For 9 crystals that contain rhenium, the table gives the formation energy, elastic constant C13, density and volume per atom as calculated with PET-OMat-S in UPET 0.3.1.

```
crystal     structure  formation energy (eV/atom)  C13 (GPa)  density (g/cm³)  volume per atom (Å³)
Al2Re        P6_3/mmc                      0.1839        129              8.0                 16.56
CsRe2P2        I4/mmm                     -0.2148         26              8.1                 23.20
NiReP           P-62m                     -0.2772        162             12.7                 12.06
Pt2Re2SnSb        R3m                      0.6019        127             13.8                 20.09
TiRe2        P6_3/mmc                     -0.2242        201             14.2                 16.39
MnGa2Pt4Re       R-3m                     -0.1503        137             15.6                 15.43
V3Pt2Re3        P-6m2                     -0.2445        196             15.7                 14.59
Ga2CuPt4Re       R-3m                     -0.1099        156             16.1                 15.06
Re5Mo3         P4/mmm                      0.1582        254             16.5                 15.38
```

Crystals with a higher elastic constant C13 tend to have a higher density. One exception is TiRe2, whose elastic constant C13 (201 GPa) is higher than that of Ga2CuPt4Re (156 GPa) while its density (14.2 g/cm³) is lower than that of Ga2CuPt4Re (16.1 g/cm³). A pair with similar elastic constant C13 but clearly different density is Al2Re (129 GPa, 8.0 g/cm³) and Pt2Re2SnSb (127 GPa, 13.8 g/cm³).